# Table of maximum gap near the Fermi level, distance to the site's neighbours and change in volume per atom for point defects in crystals that contain sulfur

This table gives the maximum gap near the Fermi level, distance to the site's neighbours and change in volume per atom of 13 point defects in crystals that contain sulfur as calculated with PBEsol in VASP 6.6.1.

```
crystal,crystal structure,defect,max. gap near the Fermi level (eV),mean distance to neighbours (Å),change in volume (%)
Al2PbS4,Cccm,"Zn-doped, cell of 28 atoms",2.5,2.3391,-1.4
BaAg2S2,P-3m1,25% K,0.9,3.1136,-1.0
ZnS,I-4m2,"6.25% P, −1% biaxial strain in the (001) plane",1.9,2.2809,0.0
AgGaS2,I-42d,12.5% Zn,0.8,2.3784,0.4
Zn2TeS,R3m,"Br-doped, cell of 28 atoms",0.6,2.6939,0.7
Zn2SeS,P-4m2,"Ag-doped, cell of 32 atoms",1.4,2.4630,0.8
HfSO,P2_13,"As-doped, cell of 24 atoms",1.7,2.9382,0.9
CrCuS2,R3m,"Zn-doped, cell of 28 atoms",0.3,2.5666,0.9
Zr2SN2,P6_3/mmc,"As-doped, cell of 30 atoms",0.4,2.9971,1.1
AlCuTeS,I2_12_12_1,"Cd-doped, cell of 32 atoms",0.6,2.6357,1.2
MgCdHgS3,P3m1,"In-doped, cell of 24 atoms",0.8,2.5040,1.3
MgPbSeS,P-6m2,"25% Al, +1.6% biaxial strain in the (0001) plane",0.3,2.7250,1.6
KCrAs2S7,C2,"Te-doped, cell of 33 atoms",0.4,2.6441,3.1
```

The change in volume per atom spans from −1.4 % for Zn-doped Al2PbS4 to 3.1 % for Te-doped KCrAs2S7. In most pairs of crystals, the one with the larger maximum gap near the Fermi level has the smaller change in volume per atom. The maximum gap near the Fermi level of As-doped HfSO is larger than that of AgGaS2 with 12.5% Zn, 1.7 eV compared with 0.8 eV, and still its change in volume per atom is larger: 0.9 % for As-doped HfSO, 0.4 % for AgGaS2 with 12.5% Zn. Likewise, the maximum gap near the Fermi level of In-doped MgCdHgS3 is larger than that of Zn-doped CrCuS2, with 0.8 eV against 0.3 eV, while the change in volume per atom of In-doped MgCdHgS3 is larger, at 1.3 % against 0.9 %.